Volume per atom, band gap and formation energy of crystals that contain arsenic: calculated values

I calculated the volume per atom, band gap and formation energy of 11 crystals that contain arsenic with r2SCAN, using the unnamed plane-wave code, and the values are collected below.

| crystal | structure | volume per atom (Å³) | band gap (eV) | formation energy (eV/atom) |
|---|---|---|---|---|
| Al5As2P3 | I-4m2 | 21.5 | 1.78 | −0.70 |
| Li4Zn4AsP3 | P-43m | 15.9 | 1.34 | −0.65 |
| AlGa3Cd4As4S4 | R3m | 23.9 | 1.20 | −0.66 |
| GaInAsP | R3m | 24.3 | 0.74 | −0.42 |
| NbAsO4 | Cmmm | 12.0 | 0.52 | −1.95 |
| Al5GaAs3P2N | Cm | 19.8 | 0.43 | −0.59 |
| AlIn5SbAs3PN | P1 | 25.4 | 0.00 | −0.28 |
| Al5Ga3As4N4 | Cm | 16.6 | 0.00 | −0.30 |
| InPt5As | P4/mmm | 16.4 | 0.00 | −0.41 |
| In6Sb2AsP3 | P3m1 | 29.2 | 0.00 | −0.28 |
| Cu3AsSeS3 | R3m | 19.0 | 0.00 | −0.26 |

The mean band gap is 0.18 eV for the 4 crystals that contain indium and 0.75 eV for the remaining ones. The formation energy and the band gap tend to run against each other: a higher formation energy mostly comes with a smaller band gap. An exception to this tendency: Li4Zn4AsP3 has a formation energy of −0.65 eV/atom, above the −1.95 eV/atom of NbAsO4, but its band gap (1.34 eV) is larger than that of NbAsO4 (0.52 eV).